Crystals of space group Cm and their band gap, effective hole mass and volume per atom

I ran 11 crystals of space group Cm through VASP at the PBEsol level. The table gives their band gap, effective hole mass and volume per atom.

```
crystal        band gap (eV)  hole mass (mₑ)  volume per atom (Å³)
ScGa4InN6              1.604            0.52                  12.4
LaY3O6                 3.994            1.03                  13.9
Li4Nb4S7O              0.802            0.69                  14.7
Si8SnC3                0.317            0.32                  15.5
AlGa2As2P              1.258            0.18                  21.9
AlGa2In2P5             1.357            0.22                  22.1
Ga5SbAs2P2             0.492            0.10                  22.6
Ga5SbAs3P              0.317            0.07                  23.2
Al2GaSb2P              0.677            0.17                  25.8
Al3Ga3Sb5P             0.308            0.11                  27.4
Al6Ga4InBSb12          0.639            0.12                  28.3
```

If you sort by effective hole mass, the band gap mostly rises along with it. A larger effective hole mass tends to mean a larger band gap. Si8SnC3 and Al2GaSb2P go against this. Si8SnC3 has the larger effective hole mass of the two (0.32 mₑ against 0.17 mₑ), but its band gap is smaller: 0.317 eV against 0.677 eV.

The largest band gap in the table belongs to LaY3O6 (3.994 eV). The smallest belongs to Al3Ga3Sb5P (0.308 eV). I split the table. The 5 crystals that contain antimony average 0.487 eV in band gap. The remaining ones average 1.555 eV.